We calculate the layer spacing, effective hole mass and effective electron mass of 7 sheets that contain oxygen with r2SCAN+rVV10, using the unnamed plane-wave code, and collect the results in the table below.

| crystal | form | layer spacing (Å) | hole mass (mₑ) | electron mass (mₑ) |
|---|---|---|---|---|
| CrClO | 3 layers | 7.7043 | 0.88 | 1.196 |
| V2MoO8 | 2 layers | 4.3054 | 6.94 | 1.076 |
| ZnGeSn2O4 | 2 layers | 4.7775 | 0.91 | 0.889 |
| MoO3 | 2 layers | 6.9311 | 1.16 | 0.678 |
| WMoO6 | 2 layers | 6.9782 | 1.16 | 0.538 |
| ZnPbO2 | 2 layers | 4.3846 | 0.55 | 0.387 |
| W4S3O5 | 2 layers | 5.9921 | 0.82 | 0.369 |

CrClO has the largest layer spacing in the table (7.7043 Å), and V2MoO8 has the smallest layer spacing (4.3054 Å). Knowing the layer spacing of a crystal here says little about its effective electron mass. The effective electron mass separates V2MoO8 (1.076 mₑ) clearly from ZnPbO2 (0.387 mₑ), even though their values of layer spacing are nearly equal at 4.3054 Å and 4.3846 Å.